### Calculated mean nearest-neighbour distance, band gap and electron affinity of films that contain bromine

The following table gives calculated values of mean nearest-neighbour distance, band gap and electron affinity for 9 films that contain bromine. The calculations were carried out in the unnamed code at the PBEsol level.

| crystal | crystal structure | film | mean nearest-neighbour distance (Å) | band gap (eV) | electron affinity (eV) |
|---|---|---|---|---|---|
| Na2Li3Br5(001) | – | 14 Å, Na at the surface | 2.70 | 4.671 | 1.43 |
| LiBr(001) | rock salt | 10.8 Å | 2.62 | 4.920 | 1.69 |
| CsCaBr3(10-10) | P6_3/mmc | 20.0 Å | 3.03 | 4.190 | 1.91 |
| KBrO3(11-20) | – | 12 Å, O at the surface | 1.89 | 4.013 | 2.52 |
| CdBiBrO2(010) | P2_1/m | 6.3 Å | 2.22 | 2.890 | 3.08 |
| K2SeBr2O5(11-20) | – | 12 Å, Se at the surface | 1.96 | 2.320 | 3.56 |
| Li3Cu2Br5(001) | – | 14 Å, Cu at the surface | 2.57 | 0.756 | 4.11 |
| Cs2PtBr6(110) | Fm-3m | 15.0 Å | 2.74 | 1.308 | 5.04 |
| Rb2SiI5Br(100) | I4mm | 11.8 Å | 2.84 | 0.356 | 5.21 |

Of all the crystals listed, LiBr(001) shows the largest band gap (4.920 eV) and Rb2SiI5Br(100) the smallest (0.356 eV). Crystals with a larger electron affinity tend to have a smaller band gap, although the trend is not strict. One pair that departs from this trend is LiBr(001) and Na2Li3Br5(001). Although the electron affinity of LiBr(001) is larger (1.69 eV compared with 1.43 eV), its band gap of 4.920 eV is larger than the 4.671 eV found for Na2Li3Br5(001).